For 10 films that contain manganese, the maximum atomic spin moment and work function were calculated with PBE in VASP 6.6.1. The results are listed in the table below. The crystal structures were relaxed beforehand with PBEsol.

```
crystal           crystal structure                     film  max. spin moment of an atom (μB)  work function (eV)
LiMnAs(100)                  P4/nmm                    5.7 Å                               2.9               3.255
Ba3Mn6Sb2P4(101)                  –  11 Å, Sb at the surface                               3.0               4.247
MnGaNi2(100)                 I4/mmm                    7.5 Å                               3.8               4.447
Mn2CoAu(110)                 P4/mmm                    4.2 Å                               3.6               4.511
MnGa(110)                    P4/mmm                   11.3 Å                               3.0               4.514
MnZn(110)                 CsCl type                   10.4 Å                               3.4               4.652
MnNi3(111)               Cu3Au type                    8.1 Å                               3.5               4.815
MnAu2(001)                   I4/mmm                   17.2 Å                               3.9               4.843
MnPt3(111)               Cu3Au type                    8.9 Å                               3.9               5.199
NbMnPt6(111)                      –   9 Å, Nb at the surface                               3.8               5.367
```

As a rule, a larger work function goes with a larger maximum atomic spin moment, though not in every case. Compare MnZn(110) (work function 4.652 eV, maximum atomic spin moment 3.4 μB) with MnGaNi2(100) (work function 4.447 eV, maximum atomic spin moment 3.8 μB). The work function is larger for MnZn(110), but the maximum atomic spin moment is smaller, contrary to the tendency. The tendency is also broken by NbMnPt6(111) and MnAu2(001). Although the work function of NbMnPt6(111) is larger, at 5.367 eV against 4.843 eV, its maximum atomic spin moment of 3.8 μB is smaller than the 3.9 μB of MnAu2(001). Although the work function of MnGaNi2(100) (4.447 eV) is close to that of MnGa(110) (4.514 eV), the maximum atomic spin moment of MnGaNi2(100) is 3.8 μB, clearly different from the 3.0 μB of MnGa(110).